## A table of volume per atom and density for crystals that contain germanium

Using r2SCAN as implemented in VASP, we computed the volume per atom and density of 9 crystals that contain germanium, and the table shows them side by side. No calculation is behind the mean atomic mass. The formula of each crystal determines it.

| crystal | mean atomic mass (u) | volume per atom (Å³) | density (g/cm³) |
|---|---|---|---|
| Si4Ge5Sn (I-4) | 59 | 22.544 | 4.377 |
| SiGe3 (P-3m1) | 61 | 22.104 | 4.620 |
| SiGe2C (Pmn2_1) | 46 | 15.117 | 5.090 |
| Ge2SiN4 (I-42d) | 33 | 10.686 | 5.092 |
| GeTe2 (P4_12_12) | 109 | 35.090 | 5.171 |
| ZnCu2GeTe4 (Aem2) | 97 | 27.220 | 5.914 |
| ScGe4Sn3 (Pm-3m) | 86 | 23.212 | 6.184 |
| Ti2WSi2Ge4 (C2) | 70 | 14.874 | 7.769 |
| ZrTa3Si3Ge (Pm) | 99 | 16.006 | 10.257 |

At the top stands GeTe2, whose volume per atom of 35.090 Å³ is the largest in the table. At the other end lies Ge2SiN4, at 10.686 Å³. Where the mean atomic mass is higher, the volume per atom is usually larger too. One pair that goes against it is Ti2WSi2Ge4 and Si4Ge5Sn. Although Ti2WSi2Ge4 has the higher mean atomic mass, 70 u compared with 59 u, its volume per atom of 14.874 Å³ is smaller than the 22.544 Å³ of Si4Ge5Sn. Those that contain silicon, 6 in all, reach a mean volume per atom of 16.889 Å³, while the remaining crystals average 28.507 Å³.